# Computed effective electron mass and band gap of crystals that contain barium

The effective electron mass and band gap of 10 crystals that contain barium, calculated at the PBE level with CP2K 2026.2, are listed in the table. Structural relaxation was performed separately, using PBEsol, before the properties were computed. The mean atomic mass is not a calculated result but follows directly from the chemical formula.

| crystal | structure | electron mass (mₑ) | band gap (eV) | mean atomic mass (u) |
|---|---|---|---|---|
| Ba2TaBiO6 | Pmm2 | 1.044 | 1.8 | 76.06 |
| BaSrTi2O6 | Pmma | 0.571 | 1.8 | 41.67 |
| Ba3HfSn2O9 | Cmmm | 0.293 | 2.2 | 64.79 |
| Ba2HfTiO6 | Pmm2 | 1.568 | 2.4 | 59.70 |
| BaHfAl2O6 | P2_1/m | 0.700 | 2.4 | 46.58 |
| Ba2ZrTiO6 | Amm2 | 0.694 | 2.7 | 50.97 |
| Ba2WTeO8 | I-4 | 1.011 | 3.3 | 59.51 |
| BaHf2PbO6 | Pmm2 | 0.860 | 3.6 | 79.75 |
| Ba3TaGa3Si2O14 | P321 | 0.562 | 4.0 | 47.06 |
| Ba2IBrF2 | P2_1/m | 0.567 | 4.6 | 86.58 |

The effective electron mass and the band gap of the listed crystals do not appear to be correlated in any clear way. Among the crystals listed, Ba2HfTiO6 exhibits the largest effective electron mass, at 1.568 mₑ, while Ba3HfSn2O9 exhibits the smallest, at 0.293 mₑ. A close match in effective electron mass between BaSrTi2O6 (0.571 mₑ) and Ba2IBrF2 (0.567 mₑ) is not reflected in the band gap, which amounts to 1.8 eV and 4.6 eV, respectively.